### Band gap, electron affinity and ionisation energy for films with (11-20) faces that contain oxygen

Calculated values (PBE, SIESTA) of the band gap, electron affinity and ionisation energy are tabulated for 14 films with (11-20) faces that contain oxygen. Geometries: relaxed earlier with PBEsol.

| crystal | crystal structure | film | band gap (eV) | electron affinity (eV) | ionisation energy (eV) |
|---|---|---|---|---|---|
| La2ScAlO6(11-20) | R-3 | 11.1 Å | 3.8 | 2.0 | 5.8 |
| Sc2O3(11-20) | R-3 | 10.7 Å | 3.7 | 2.5 | 6.3 |
| ScAlO3(11-20) | R3c | 5.1 Å | 3.7 | 2.7 | 6.3 |
| LiNbO3(11-20) | R3c | 5.1 Å | 3.5 | 2.7 | 6.2 |
| La3YO6(11-20) | P3m1 | 3.8 Å | 3.2 | 0.7 | 3.9 |
| ScGaHgO4(11-20) | R3m | 5.0 Å | 2.5 | 3.8 | 6.3 |
| AlGaO3(11-20) | R-3 | 4.9 Å | 2.1 | 4.6 | 6.7 |
| MgAlInO4(11-20) | R3m | 4.9 Å | 1.7 | 3.8 | 5.5 |
| SrMoSnO6(11-20) | P312 | 5.3 Å | 1.6 | 5.4 | 7.0 |
| YZnPO(11-20) | R-3m | 7.7 Å | 1.5 | 2.5 | 4.0 |
| CdSnO3(11-20) | R-3 | 11.0 Å | 1.1 | 5.6 | 6.7 |
| Li2NbBiO6(11-20) | R-3 | 10.4 Å | 0.9 | 6.1 | 7.0 |
| AlAuO2(11-20) | R-3m | 5.8 Å | 0.8 | 3.9 | 4.7 |
| MgHgO2(11-20) | P3m1 | 10.1 Å | 0.6 | 5.3 | 6.0 |

A larger band gap tends to go with a smaller electron affinity, though not in every case. Against the tendency, the electron affinity of ScGaHgO4(11-20) is larger than that of YZnPO(11-20) (3.8 eV against 2.5 eV), although ScGaHgO4(11-20) has the larger band gap (2.5 eV against 1.5 eV). Split by whether they contain scandium, the crystals give mean band gaps of 3.4 eV (4 crystals) and 1.7 eV (the rest).